## Table of elastic constant C33 and volume per atom for crystals that contain oxygen

Here we look at 13 crystals that contain oxygen. The table shows their elastic constant C33 and volume per atom. We calculated these values with SevenNet-l3i5, using SevenNet. One caution applies here. Some of these crystals exist only on paper. Calculations of this kind do not tell us whether all of them can be made.

| crystal | structure | C33 (GPa) | volume per atom (Å³) |
|---|---|---|---|
| KGdSeO | R3m | 69.7 | 22.8 |
| NbAlO2 | R-3m | 675.8 | 10.1 |
| YAl2GaO6 | R3 | 265.8 | 10.4 |
| Ba3TaRu2O9 | P4/mmm | 174.8 | 13.7 |
| TiPbSeO2 | P4mm | 85.2 | 18.3 |
| MnSbO3 | P6_3/mmc | 189.0 | 13.5 |
| MgZnSn2O6 | R3 | 202.5 | 11.8 |
| LaTa2AgO7 | P4/mmm | 127.6 | 15.2 |
| Ba3HfTi2O9 | P-3m1 | 292.5 | 13.7 |
| MgCu2SiO4 | P-3m1 | 356.0 | 10.9 |
| Zn4SiGeO8 | I-4 | 165.5 | 12.2 |
| Ba2SrO3 | P-3m1 | 131.8 | 20.5 |
| HfNiO3 | R-3 | 211.7 | 11.5 |

Let us start with the volume per atom. KGdSeO has the largest volume per atom in the table, at 22.8 Å³. NbAlO2 has the smallest, at 10.1 Å³. Now compare the elastic constant C33 with the volume per atom. Crystals with a higher elastic constant C33 mostly have a smaller volume per atom. This is a tendency, not a strict rule. Take Ba3HfTi2O9 and MgZnSn2O6 as a counterexample. Their elastic constant C33 values are 292.5 GPa and 202.5 GPa. Their volume per atom values are 13.7 Å³ and 11.8 Å³. So Ba3HfTi2O9 has the higher elastic constant C33, but its volume per atom is larger.